Computed values of volume per atom, band gap and electronic permittivity: crystals that contain chlorine

Listed below are 10 crystals that contain chlorine with their volume per atom, band gap and electronic permittivity, as obtained from PBE calculations in the unnamed plane-wave code.

```
crystal               volume per atom (Å³)  band gap (eV)  electronic relative permittivity
In4BrCl3 (Cm)                         32.1           1.36                              5.93
Cs2Pb2I3Cl3 (P-4m2)                   45.6           1.89                              4.54
KSn2Cl5 (I4/mcm)                      29.7           3.00                              3.88
GePbCl4 (Pmn2_1)                      32.7           2.83                              3.66
CsKPtBr3Cl3 (R3m)                     33.3           1.63                              3.29
Rb2SnBr5Cl (I4mm)                     36.2           1.41                              3.17
Cs3RbPt2Cl12 (P-4m2)                  32.2           1.99                              2.94
BaCaCl2F2 (Imma)                      21.5           5.55                              2.92
Rb2SnCl6 (Fm-3m)                      31.7           2.53                              2.72
Rb2ClF (P4/mbm)                       29.0           4.39                              2.31
```

Where the band gap is larger, the volume per atom is mostly smaller. The tendency does not hold in every case. Compare Cs2Pb2I3Cl3 and In4BrCl3: the former has the larger band gap (1.89 eV against 1.36 eV), but its volume per atom is larger (45.6 Å³ against 32.1 Å³). BaCaCl2F2 has the smallest volume per atom in the table, at 21.5 Å³. The largest volume per atom, 45.6 Å³, is found for Cs2Pb2I3Cl3.

PBE usually underestimates band gaps relative to measurement.